Listed here are 19 crystals that contain bismuth with their formation energy and band gap. These are calculated values, obtained with PBE+D3(BJ) in VASP 6.6.1, not measurements. The mean atomic mass is not a result of the calculations. It follows directly from the chemical formula.

<table>
<tr><th>crystal</th><th>structure</th><th>formation energy (eV/atom)</th><th>band gap (eV)</th><th>mean atomic mass (u)</th></tr>
<tr><td>Bi4BrCl3O4</td><td>Amm2</td><td>−1.37</td><td>2.487</td><td>90.51</td></tr>
<tr><td>CdBiBrO2</td><td>P2_1/m</td><td>−1.23</td><td>2.568</td><td>86.66</td></tr>
<tr><td>LiBiI4</td><td>C2/m</td><td>−1.01</td><td>1.959</td><td>120.59</td></tr>
<tr><td>Y2Bi2Te3Se3</td><td>Cm</td><td>−1.01</td><td>0.907</td><td>121.55</td></tr>
<tr><td>BiSbSe2Cl2</td><td>P2_1/m</td><td>−0.65</td><td>1.390</td><td>93.26</td></tr>
<tr><td>NbBiSe4</td><td>Pmn2_1</td><td>−0.48</td><td>0.000</td><td>102.96</td></tr>
<tr><td>NbBiCl</td><td>P3m1</td><td>−0.47</td><td>0.000</td><td>112.45</td></tr>
<tr><td>VBiSe2S2</td><td>Pm</td><td>−0.47</td><td>0.000</td><td>80.33</td></tr>
<tr><td>Bi2S3</td><td>C2/m</td><td>−0.43</td><td>1.119</td><td>102.83</td></tr>
<tr><td>TaBiSe2S2</td><td>P3m1</td><td>−0.42</td><td>0.000</td><td>102.00</td></tr>
<tr><td>Bi3SbTe3Se3</td><td>R3m</td><td>−0.29</td><td>0.160</td><td>136.84</td></tr>
<tr><td>VBiTe2Se2</td><td>P2/m</td><td>−0.26</td><td>0.000</td><td>112.18</td></tr>
<tr><td>Bi2TeSe</td><td>P3m1</td><td>−0.26</td><td>0.000</td><td>156.13</td></tr>
<tr><td>BiSbTeSe2</td><td>C2/m</td><td>−0.25</td><td>0.254</td><td>123.26</td></tr>
<tr><td>Bi8TeSe5</td><td>P2/m</td><td>−0.25</td><td>0.000</td><td>156.74</td></tr>
<tr><td>InBi2SbTe6</td><td>R3m</td><td>−0.20</td><td>0.000</td><td>142.01</td></tr>
<tr><td>Bi2SbTe3</td><td>P3m1</td><td>−0.17</td><td>0.000</td><td>153.75</td></tr>
<tr><td>BiAsPI</td><td>P3m1</td><td>−0.06</td><td>0.000</td><td>110.44</td></tr>
<tr><td>ScIn2BiP2</td><td>P-6m2</td><td>0.13</td><td>0.000</td><td>90.92</td></tr>
</table>

The band gap and the formation energy tend to run in opposite directions here. Where the band gap is larger, the formation energy is mostly lower. One exception is BiSbTeSe2. Its band gap is larger than that of NbBiSe4 (0.254 eV against 0.000 eV), yet its formation energy is higher (−0.25 eV/atom against −0.48 eV/atom). A mean formation energy of −0.83 eV/atom is found for the 3 crystals that contain chlorine, against −0.42 eV/atom for all other crystals in the table. The formation energy ranges from −1.37 eV/atom for Bi4BrCl3O4 to 0.13 eV/atom for ScIn2BiP2.